Here are 12 crystals that contain strontium, each with its minimum optical phonon frequency, band gap, static permittivity and refractive index as calculated with PBEsol in VASP.

```
crystal,structure,min. optical phonon at Γ (cm⁻¹),band gap (eV),static relative permittivity,long-wavelength refractive index
BaSrTiO4,I4mm,72.8,1.89,169,2.3
SrTi2GeO6,P4mm,64.2,1.18,66,2.3
Sr2SnO4,I4/mmm,81.2,2.80,30,2.0
SrTaSbO6,F-43m,-83.2,2.90,24,2.1
Sr2AlSbO6,Fm-3m,-93.5,2.18,19,2.0
SrCu2O2,I4_1/amd,52.0,1.76,14,2.5
SrSi6N8,Imm2,76.7,3.12,14,2.2
SrCa2Sb2,P-3m1,74.2,1.05,14,2.9
SrSe2,I4/mcm,-34.1,0.44,12,2.8
SrBiAsO6,P312,107.2,1.65,12,2.1
SrCdF4,R-3m,83.7,4.06,8,1.6
Sr2CuBrO2,R-3m,56.4,2.37,8,2.0
```

As a rule, a larger band gap comes with a lower refractive index here, with some exceptions. SrSi6N8 and Sr2AlSbO6 are an exception. SrSi6N8 has a larger band gap than Sr2AlSbO6 (3.12 eV and 2.18 eV), but a higher refractive index (2.2 and 2.0).

Likewise, BaSrTiO4 has a larger band gap than SrBiAsO6, at 1.89 eV against 1.65 eV, and still a higher refractive index, at 2.3 against 2.1. By refractive index, SrCa2Sb2 comes out on top with 2.9 and SrCdF4 at the bottom with 1.6. Some frequencies here may be negative. Those are imaginary, and they mean the structure does not hold in this form.